For 18 crystals that contain magnesium, the minimum direct gap, effective hole mass and effective electron mass given below were obtained from PBEsol calculations performed in Quantum ESPRESSO 7.5. Structural relaxation preceded the calculations and was carried out with PBE.

| crystal | minimum direct gap (eV) | hole mass (mₑ) | electron mass (mₑ) |
|---|---|---|---|
| MgZnCdTe3 (P3m1) | 0.811 | 0.23 | 0.086 |
| MgZn5Cd2Te8 (P3m1) | 0.785 | 0.25 | 0.076 |
| MgZnCdSe3 (P3m1) | 0.832 | 0.29 | 0.095 |
| MgZn5Cd2Se8 (P3m1) | 0.748 | 0.32 | 0.082 |
| MgZnSe2 (P-4m2) | 1.602 | 0.33 | 0.133 |
| MgZn2SeS2 (P3m1) | 1.572 | 0.34 | 0.153 |
| SrMgZnN2 (P2/c) | 1.011 | 0.35 | 0.143 |
| Mg3Cd3Se5S (P3m1) | 0.990 | 0.39 | 0.127 |
| CaMgZnN2 (P2/c) | 1.238 | 0.40 | 0.174 |
| MgZnCdS3 (P3m1) | 1.467 | 0.49 | 0.170 |
| MgZnSeS (P3m1) | 1.534 | 0.50 | 0.165 |
| MgPbTeSe (P3m1) | 1.788 | 0.50 | 0.377 |
| MgZn5Cd2S8 (P3m1) | 1.467 | 0.53 | 0.159 |
| MgGeN2 (Pna2_1) | 2.586 | 0.55 | 0.236 |
| MgZn3O4 (Cm) | 1.194 | 0.63 | 0.195 |
| Ba2Li2Mg2O5 (P-3m1) | 2.021 | 1.09 | 0.705 |
| Mg4HfN4 (P-43m) | 2.592 | 1.21 | 0.342 |
| MgCO3 (R-3c) | 5.569 | 3.23 | 1.140 |

- The data show a tendency for the effective electron mass to be larger in crystals whose minimum direct gap is larger.
- MgZnSe2 and MgZn3O4 depart from this tendency. MgZnSe2 has the larger minimum direct gap (1.602 eV against 1.194 eV), yet its effective electron mass (0.133 mₑ) is smaller than that of MgZn3O4 (0.195 mₑ).
- MgZn2SeS2 and CaMgZnN2 do not follow the tendency either. The minimum direct gap of MgZn2SeS2 (1.572 eV) is larger than that of CaMgZnN2 (1.238 eV), and the effective electron mass of MgZn2SeS2 (0.153 mₑ) is nevertheless smaller than that of CaMgZnN2 (0.174 mₑ).
- For MgZnCdS3 1.467 eV, MgZnCdSe3 0.832 eV, MgZnCdTe3 0.811 eV, which differ only in one element taken down a group, the minimum direct gap falls steadily.